Calculated volume per atom, band gap and formation energy of crystals of space group P3m1

The volume per atom, band gap and formation energy of 13 crystals of space group P3m1 were calculated with MS-B86bl in VASP, and the results are collected in the following table.

```
crystal,volume per atom (Å³),band gap (eV),formation energy (eV/atom)
AlIn3Sb3N,28.89,0.000,0.1963
SiSn,27.56,0.603,0.1934
Ga3In4BSb8,30.82,0.000,0.0341
SiGe,21.45,0.802,0.0337
AlIn3As3N,24.07,0.000,-0.0470
AlIn3P3N,22.12,0.000,-0.1066
In6SbP5,27.65,0.000,-0.1589
SiC,10.48,1.916,-0.2767
ZnHgSeS,24.82,0.443,-0.3599
Al6SbP5,22.21,0.453,-0.5469
MgHg2O3,15.92,0.000,-0.8218
MgCd2O3,15.32,0.490,-1.3792
MgZn2O3,12.27,1.389,-1.6985
```

With 30.82 Å³, Ga3In4BSb8 has the largest volume per atom of all entries, whereas the volume per atom of SiC, 10.48 Å³, is the smallest. A larger volume per atom is, for most entries, accompanied by a higher formation energy.

The trend does not hold for ZnHgSeS and SiGe. Although the volume per atom of ZnHgSeS, 24.82 Å³, is larger than that of SiGe, 21.45 Å³, the formation energy of ZnHgSeS (-0.3599 eV/atom) is lower than that of SiGe (0.0337 eV/atom). In the series AlIn3P3N 22.12 Å³, AlIn3As3N 24.07 Å³, AlIn3Sb3N 28.89 Å³, in which a single element is replaced by those below it in the same group, the volume per atom increases at every step. The mean volume per atom is 14.50 Å³ for the 3 crystals that contain magnesium and 24.01 Å³ for all other crystals in the table.